Here are 6 crystals of space group Fm-3m with their shear modulus, formation energy and Debye temperature. The values come from PET-OMAD-S calculations run in UPET.

```
crystal	shear modulus (GPa)	formation energy (eV/atom)	elastic Debye temperature (K)
Na6CdBr8	10.2	-1.528	185.1
LiPd7	51.1	-0.155	298.8
V3Mo	25.1	-0.079	257.4
Ta3Mo	34.6	-0.064	195.6
Nb3Mo	36.6	-0.051	262.0
TaV3	10.6	0.040	146.2
```

Of all the crystals here, TaV3 has the lowest Debye temperature, 146.2 K, and LiPd7 the highest, 298.8 K. On the whole, shear modulus goes up with Debye temperature: where the Debye temperature is higher, the shear modulus tends to be higher too. This does not hold for Na6CdBr8 and TaV3, though: the Debye temperature of Na6CdBr8 is higher (185.1 K compared with 146.2 K), yet its shear modulus is lower than that of TaV3 (10.2 GPa compared with 10.6 GPa). The series V3Mo 257.4 K, Nb3Mo 262.0 K, Ta3Mo 195.6 K swaps one element for the next one down the group, but the Debye temperature follows no steady trend.